**Screening nitrogen-doped crystals by gap between filled and empty levels and maximum atomic spin moment**

The table below lists the gap between filled and empty levels and maximum atomic spin moment of 9 nitrogen-doped crystals, calculated with HSE06@PBE in GPAW. Before these calculations, all structures were relaxed with a different method, r2SCAN.

```
crystal,crystal structure,defect,gap between filled and empty levels (eV),max. spin moment of an atom (μB)
AlInO3,R-3,"N-doped, cell of 40 atoms",2.40,0.26
SiO2,P3_221,"N-doped, cell of 27 atoms",2.89,0.28
LiAsO3,R-3,"N-doped, cell of 40 atoms",3.23,0.30
HfGeO4,I4_1/a,"N-doped, cell of 24 atoms",2.64,0.28
GeO2,P4_2/mnm,"N-doped, cell of 24 atoms",2.86,0.30
Al2Ga2GeO8,C2/m,"N-doped, cell of 26 atoms",3.31,0.30
SiGeO4,Cmmm,"N-doped, cell of 24 atoms",2.65,0.29
In2Ge2O7,C2/m,"N-doped, cell of 33 atoms",2.99,0.30
BaSrO2,P-6m2,"N-doped, cell of 36 atoms",2.17,0.26
```

There is a general trend for the maximum atomic spin moment and the gap between filled and empty levels to rise together, although it does not hold for every crystal. The trend has exceptions. N-doped SiGeO4 has a larger maximum atomic spin moment than N-doped SiO2 (0.29 μB against 0.28 μB), yet its gap between filled and empty levels, 2.65 eV, is smaller than that of N-doped SiO2, 2.89 eV. Of all the crystals in the table, N-doped Al2Ga2GeO8 has the largest gap between filled and empty levels (3.31 eV) and N-doped BaSrO2 has the smallest gap between filled and empty levels (2.17 eV).